The table lists 8 films with (001) faces with their net spin moment per atom and density of states near the Fermi level, calculated with LDA in SIESTA. Geometries: relaxed earlier with PBEsol.

| crystal | crystal structure | film | net moment per atom (μB) | DOS within 0.2 eV of the Fermi level (states/eV per atom) |
|---|---|---|---|---|
| FeCo(001) | Imma | 4.0 Å | 2.212 | 0.820 |
| MnSi(001) | P2_13 | 4.5 Å | 1.030 | 0.686 |
| Co2Ni3(001) | Immm | 18.4 Å | 1.028 | 1.277 |
| CoRh(001) | P2/m | 18.9 Å | 0.931 | 1.639 |
| FeB(001) | Pnma | 5.9 Å | 0.859 | 0.633 |
| CrO2(001) | P4_2/mnm | 7.2 Å | 0.651 | 0.219 |
| CoRu3(001) | C2/m | 13.7 Å | 0.121 | 1.352 |
| CoRuSiGe(001) | P2_1 | 9.4 Å | 0.011 | 0.892 |

The highest density of states near the Fermi level in the table is found for CoRh(001) (1.639 states/eV per atom), the lowest for CrO2(001) (0.219 states/eV per atom). The net spin moment per atom does not follow the density of states near the Fermi level in any clear way here. Split by whether they contain cobalt, the crystals give mean densities of states near the Fermi level of 1.196 states/eV per atom (5 crystals) and 0.513 states/eV per atom (the rest).